Band gaps across a set of crystals that contain sodium

The workflow computed band gaps for 8 crystals that contain sodium. It used G0W0@PBEsol as the method and VASP as the program. The results are collected in the following table. Structure relaxation was done in a separate step with PBEsol. Mean atomic masses are taken from the chemical formulas. They are not outputs of the calculations.

| crystal | structure | mean atomic mass (u) | band gap (eV) |
|---|---|---|---|
| CsKNaAlH6 | F-43m | 22.80 | 4.360 |
| NaCuS | P4/nmm | 39.53 | 0.926 |
| NaInW2O8 | P2 | 52.79 | 4.557 |
| CsNaS | P4/nmm | 62.65 | 4.128 |
| BaNaP | P-62m | 63.76 | 1.517 |
| NaNbSe2 | P6_3/mmc | 68.46 | 0.811 |
| NaI | rock salt | 74.95 | 5.720 |
| NaI | CsCl type | 74.95 | 4.069 |

The mean atomic mass does not follow the band gap in any clear way here. The largest band gap in the table is that of NaI (rock salt), 5.720 eV. The smallest is that of NaNbSe2, 0.811 eV.